### Table of volume per atom and Fermi velocity for crystals with the rock-salt structure

The table below lists the volume per atom and Fermi velocity of 14 crystals with the rock-salt structure, all calculated with PBEsol in SIESTA.

| crystal | volume per atom (Å³) | mean Fermi velocity (×10⁵ m/s) |
|---|---|---|
| AsTe | 25.8 | 15.09 |
| AlIn | 23.5 | 13.15 |
| InSi | 21.8 | 12.44 |
| AsS | 18.9 | 12.38 |
| CuBi | 21.5 | 11.90 |
| NiSb | 17.7 | 8.44 |
| PdH | 8.4 | 7.93 |
| CuS | 14.0 | 7.84 |
| ScSe | 19.9 | 6.67 |
| MoC | 10.2 | 5.98 |
| ZrSi | 19.1 | 4.50 |
| CrC | 8.2 | 3.28 |
| HgO | 14.1 | 3.11 |
| CdO | 13.0 | 2.25 |

- Of all the crystals in the table, AsTe has the highest Fermi velocity at 15.09 ×10⁵ m/s, while CdO has the lowest at 2.25 ×10⁵ m/s.
- On the whole, the volume per atom follows the Fermi velocity: where the Fermi velocity is higher, the volume per atom tends to be larger too.
- The tendency does not hold for PdH and ZrSi. Although the Fermi velocity of PdH is higher (7.93 ×10⁵ m/s against 4.50 ×10⁵ m/s), its volume per atom is smaller than that of ZrSi (8.4 Å³ against 19.1 Å³).
- A further exception is found in NiSb and ScSe, where NiSb has the higher Fermi velocity of the two (8.44 ×10⁵ m/s versus 6.67 ×10⁵ m/s) while its volume per atom (17.7 Å³) is smaller than that of ScSe (19.9 Å³).